# A table of selenium-doped crystals that contain phosphorus and their density of states near the Fermi level and substitution energy

For a first look at selenium-doped crystals that contain phosphorus, the table shows the density of states near the Fermi level and substitution energy of 7 of them, as calculated with PBE in Quantum ESPRESSO.

\begin{tabular}{lrrrr}
\hline
crystal & crystal structure & defect & DOS within 0.4 eV of the Fermi level (states/eV per atom) & substitution energy (eV) \\
\hline
Ir2P & antifluorite & Se-doped, cell of 24 atoms & 0.32 & 2.864 \\
Li2Fe2AsP & P4mm & Se-doped, cell of 24 atoms & 0.54 & 0.478 \\
Al2PN & R-3m & Se-doped, cell of 28 atoms & 0.21 & 0.359 \\
CsMn2P2 & I4/mmm & Se-doped, cell of 25 atoms & 0.69 & 0.105 \\
Ga3AsPN & P3m1 & Se-doped, cell of 24 atoms & 0.08 & -0.069 \\
AlGaPN & Pmm2 & Se-doped, cell of 32 atoms & 0.07 & -0.161 \\
Ga4P3N & P-43m & Se-doped, cell of 32 atoms & 0.08 & -1.404 \\
\hline
\end{tabular}

Of all the crystals in the table, Se-doped Ir2P has the highest substitution energy, 2.864 eV, and Se-doped Ga4P3N has the lowest, -1.404 eV. Crystals with a higher substitution energy mostly have a higher density of states near the Fermi level as well.

The trend is not followed by Se-doped Ir2P and Se-doped CsMn2P2. The substitution energy of Se-doped Ir2P is higher (2.864 eV, against 0.105 eV for Se-doped CsMn2P2), while the density of states near the Fermi level of Se-doped Ir2P, at 0.32 states/eV per atom, is lower than the 0.69 states/eV per atom of Se-doped CsMn2P2. On average, the substitution energy is -0.545 eV for the 3 crystals that contain gallium and 0.952 eV for the remaining ones.